Calculated lattice parameter a, formation energy and density for crystals of space group Imm2 that contain arsenic

For 13 crystals of space group Imm2 that contain arsenic, PBE+D3 calculations in CP2K yield the lattice parameter a, formation energy and density shown in the table. The mean atomic mass does not come from the calculations. It follows directly from the formula.

```
crystal	mean atomic mass (u)	a (Å)	formation energy (eV/atom)	density (g/cm³)
Al3AsP2	36.30	3.9240	-0.5819	2.83
Al4GaAs5	55.23	4.0438	-0.4748	3.93
Ga3AsP2	57.67	3.9280	-0.4075	4.47
Al3Ga2Sb4As	78.24	4.3161	-0.2077	4.57
Al3B2Sb4As	66.45	4.0230	0.1836	4.63
Al3In2Sb4As	87.25	4.4207	-0.1803	4.72
Al2Ga3Sb3As2	77.83	4.2563	-0.2450	4.77
In3AsP2	80.22	4.2464	-0.2294	4.93
In3As2P	87.55	4.3021	-0.2516	5.16
GaIn2Sb2As	102.97	4.4591	-0.1637	5.44
In3Sb2As	110.48	4.5760	-0.1609	5.47
In2B3As5	63.67	3.6864	0.1429	5.59
In3As2N	84.72	4.0766	-0.0682	5.86
```

In3Sb2As tops the table in lattice parameter a with 4.5760 Å. In2B3As5 sits at the bottom with 3.6864 Å. A larger lattice parameter a usually goes with a higher mean atomic mass in this set. Al4GaAs5 and In2B3As5 go the other way. Al4GaAs5 has the larger lattice parameter a, 4.0438 Å against 3.6864 Å, and still its mean atomic mass is lower, 55.23 u against 63.67 u. The 6 crystals that contain antimony have a mean lattice parameter a of 4.3419 Å, the others 4.0296 Å. Replacing one element by the next in its group raises the lattice parameter a each time: Al3AsP2 3.9240 Å, Ga3AsP2 3.9280 Å, In3AsP2 4.2464 Å.